We calculated Debye temperature, longitudinal speed of sound and formation energy for 9 crystals that contain titanium. The method was PBE. The program was VASP. The results are listed below. The mean atomic mass follows directly from the formula of each crystal.

| crystal | structure | elastic Debye temperature (K) | longitudinal speed of sound (km/s) | mean atomic mass (u) | formation energy (eV/atom) |
|---|---|---|---|---|---|
| BaTiO3 | cubic perovskite | 593.62 | 7.172 | 47 | −3.07 |
| TiO2 | P3_221 | 317.08 | 6.485 | 27 | −3.03 |
| CaTi2PbO6 | Pmm2 | 378.92 | 4.819 | 44 | −2.74 |
| TiGe2SnO6 | R3m | 376.95 | 5.598 | 41 | −1.77 |
| ZrTiN2 | P4/mmm | 757.20 | 8.684 | 42 | −1.68 |
| TiBeCo2 | Heusler | 590.34 | 7.033 | 44 | −0.44 |
| TiWSi2 | P-6m2 | 431.24 | 5.901 | 72 | −0.28 |
| TiGa2Ag | Heusler | 186.54 | 3.871 | 74 | −0.07 |
| TiAl2 | fluorite | 209.23 | 5.377 | 34 | 0.24 |

The longitudinal speed of sound ranges from 3.871 km/s for TiGa2Ag to 8.684 km/s for ZrTiN2. Where the Debye temperature is higher, the longitudinal speed of sound is usually higher too. Compare CaTi2PbO6 with TiO2. The Debye temperature of CaTi2PbO6, 378.92 K, is higher than the 317.08 K of TiO2. The longitudinal speed of sound of CaTi2PbO6, 4.819 km/s, is lower than the 6.485 km/s of TiO2. This goes against the tendency.